Maximum zone-centre phonon frequency without LO shift, shear modulus and Debye temperature in crystals that contain ruthenium

Listed here are 17 crystals that contain ruthenium with their maximum zone-centre phonon frequency without LO shift, shear modulus and Debye temperature, as calculated with SevenNet-l3i5 in SevenNet 0.13.0. The mean atomic mass in the table is not a result of the calculations. It follows directly from the formula.

| crystal | structure | mean atomic mass (u) | max. phonon at Γ, no LO shift (cm⁻¹) | shear modulus (GPa) | elastic Debye temperature (K) |
|---|---|---|---|---|---|
| NiRu5Si3Ge3 | Imm2 | 72.2 | 286.1 | 23 | 229.6 |
| InPtRuSb | Cm | 133.2 | 191.0 | 25 | 187.3 |
| Co2NiRuSi8 | P4/mmm | 41.9 | 401.5 | 26 | 316.1 |
| TaNb2Ru2W | P4mm | 125.5 | 168.1 | 29 | 200.4 |
| RuBiO3 | R3c | 71.6 | 548.4 | 40 | 296.5 |
| Al3NiPtRu | P4mm | 72.6 | 340.7 | 40 | 298.4 |
| TiTaRu2 | P4/mmm | 107.7 | 208.4 | 48 | 274.5 |
| Ti2RuMo | P4/mmm | 73.2 | 259.6 | 49 | 336.2 |
| NiRuSi2 | P4/mmm | 54.0 | 324.6 | 51 | 386.8 |
| RuSi | P2_13 | 64.6 | 421.5 | 58 | 376.2 |
| AlCuIrRu | P4mm | 96.0 | 330.8 | 64 | 327.2 |
| TaRuPb2O6 | P4/mmm | 79.2 | 711.5 | 66 | 363.9 |
| CoNiRu2 | Cm | 79.9 | 275.3 | 68 | 363.8 |
| Ba2RuSnO6 | Fm-3m | 59.0 | 699.3 | 70 | 436.3 |
| PtRu5 | R32 | 116.7 | 225.9 | 72 | 318.3 |
| Ru4W | I4/m | 117.6 | 172.5 | 86 | 346.3 |
| CuRu3 | P4/mmm | 91.7 | 276.0 | 89 | 396.1 |

I find the highest Debye temperature for Ba2RuSnO6 and the lowest for InPtRuSb, at 436.3 K and 187.3 K respectively. Where one crystal has a higher shear modulus than another, its Debye temperature is usually higher too. The Debye temperature of PtRu5 is lower than that of NiRuSi2 (318.3 K against 386.8 K), even though PtRu5 has the higher shear modulus (72 GPa against 51 GPa).